Computed minimum direct gaps of selected crystals that contain rubidium

Values of minimum direct gaps were computed with HSE06@PBE in GPAW 26.7.0 for 17 crystals that contain rubidium. They are listed below. The geometries were taken from earlier relaxations with PBEsol. The column of mean atomic mass is derived from the formula of each crystal rather than calculated.

| crystal | minimum direct gap (eV) | mean atomic mass (u) |
|---|---|---|
| RbBSe3 (P2_1/c) | 2.550 | 66.64 |
| RbKMg2F6 (P4/mmm) | 9.765 | 28.72 |
| RbAuO (I4/mmm) | 2.936 | 99.48 |
| RbKAl2F8 (Cmmm) | 9.523 | 27.54 |
| Rb2CaZnF6 (P4/mmm) | 8.058 | 39.04 |
| RbLaTa2O7 (P4/mmm) | 4.310 | 63.48 |
| RbC2N3 (Pbcm) | 5.834 | 25.25 |
| Rb8GeSnS8 (F-43m) | 3.161 | 62.86 |
| Rb2SnF6 (P-3m1) | 7.773 | 44.85 |
| CsRbO (half-Heusler) | 3.707 | 78.13 |
| RbLiNb2O6 (R32) | 3.631 | 37.42 |
| RbAlH8N4 (P4/n) | 4.739 | 12.61 |
| RbAuSe (Cmcm) | 2.848 | 120.47 |
| Rb2S (antifluorite) | 3.423 | 67.67 |
| RbTaO3 (C2/m) | 5.501 | 62.88 |
| Rb3ZnCl5 (I4/mcm) | 5.780 | 55.45 |
| Rb2AgAsO4 (P2_1/m) | 3.211 | 52.22 |

There is a tendency for the minimum direct gap to be smaller in crystals whose mean atomic mass is higher. This does not hold for Rb2CaZnF6 and RbAlH8N4: Rb2CaZnF6 has the higher mean atomic mass of the two, 39.04 u compared with 12.61 u, while its minimum direct gap of 8.058 eV is larger than the 4.739 eV of RbAlH8N4. The minimum direct gap ranges from 2.550 eV for RbBSe3 to 9.765 eV for RbKMg2F6.